For 7 point defects in crystals that contain phosphorus, the maximum shift of a host atom, outward shift of the neighbours and defect formation energy were calculated with MACE-MPA-0+D3(BJ) in MACE 0.3.16. The results are given below.

| crystal | crystal structure | defect | max. shift of a host atom (Å) | mean outward shift of neighbours (Å) | defect formation energy (eV) |
|---|---|---|---|---|---|
| GaAlP2 | R3m | P vacancy (next to 3 Al and 1 Ga), cell of 27 atoms | 0.546 | -0.4 | 3.1 |
| AlPS4 | P222 | P vacancy (site 2 of 2), cell of 23 atoms | 0.795 | -0.4 | 3.7 |
| GaP | zinc blende | P-on-Ga antisite, cell of 32 atoms | 0.107 | -0.1 | 1.4 |
| GaInP2 | P3m1 | P-on-Ga antisite (site 1 of 3), cell of 36 atoms | 0.133 | -0.1 | 2.1 |
| AlGa5P3N3 | P3m1 | Ga-on-Al antisite, cell of 48 atoms | 0.062 | 0.1 | 1.6 |
| Ga4SbAs2P | Pmm2 | Sb-on-As antisite (site 2 of 2), cell of 32 atoms | 0.161 | 0.1 | 0.6 |
| BPS4 | I222 | B vacancy, +2.4% biaxial strain in the (001) plane, cell of 35 atoms | 0.403 | 0.3 | 2.8 |

- There is a positive tendency: where the defect formation energy is higher, the maximum shift of a host atom is usually larger.
- The Ga-on-Al antisite in AlGa5P3N3 is an exception to this: its defect formation energy is higher than that of the Sb-on-As antisite in Ga4SbAs2P (1.6 eV against 0.6 eV), yet its maximum shift of a host atom is smaller (0.062 Å against 0.161 Å).
- Across the table, the P vacancy in AlPS4 is at the top end of the defect formation energy range with 3.7 eV, and the Sb-on-As antisite in Ga4SbAs2P is at the bottom end with 0.6 eV.

The defects are neutral, and their energies are for atoms exchanged with the pure elements.